Crystals that contain bismuth: calculated density and volume per atom

We calculate the density and volume per atom of 9 crystals that contain bismuth with PBEsol, using VASP, and collect the results in the table below. The mean atomic mass is not a result of the calculations. It follows directly from the formula.

| crystal | structure | mean atomic mass (u) | density (g/cm³) | volume per atom (Å³) |
|---|---|---|---|---|
| Bi2Te2Se | R-3m | 150.4 | 7.49 | 33.3 |
| BiAs3P4 | P-43m | 69.7 | 3.88 | 29.8 |
| TlBiSe2 | R-3m | 142.8 | 8.23 | 28.8 |
| LiBi | P4/mmm | 108.0 | 7.74 | 23.1 |
| Pd2BiSb | P-6m2 | 135.9 | 10.66 | 21.2 |
| BBi | P6_3/mmc | 109.9 | 8.94 | 20.4 |
| BBi | wurtzite | 109.9 | 9.03 | 20.2 |
| BiClO | P4/nmm | 86.8 | 7.80 | 18.5 |
| Pd3Bi | Fm-3m | 132.1 | 12.98 | 16.9 |

Of all entries, Pd3Bi shows the highest density (12.98 g/cm³) and BiAs3P4 the lowest (3.88 g/cm³). In general, a higher density goes with a smaller volume per atom in this table. The tendency breaks for Pd2BiSb and BiClO. With 10.66 g/cm³ against 7.80 g/cm³, the density of Pd2BiSb is higher, yet its volume per atom (21.2 Å³) is larger than that of BiClO (18.5 Å³). The mean atomic mass decides the comparison here. It reaches 135.9 u in Pd2BiSb but only 86.8 u in BiClO, so Pd2BiSb ends up denser even with its larger volume per atom.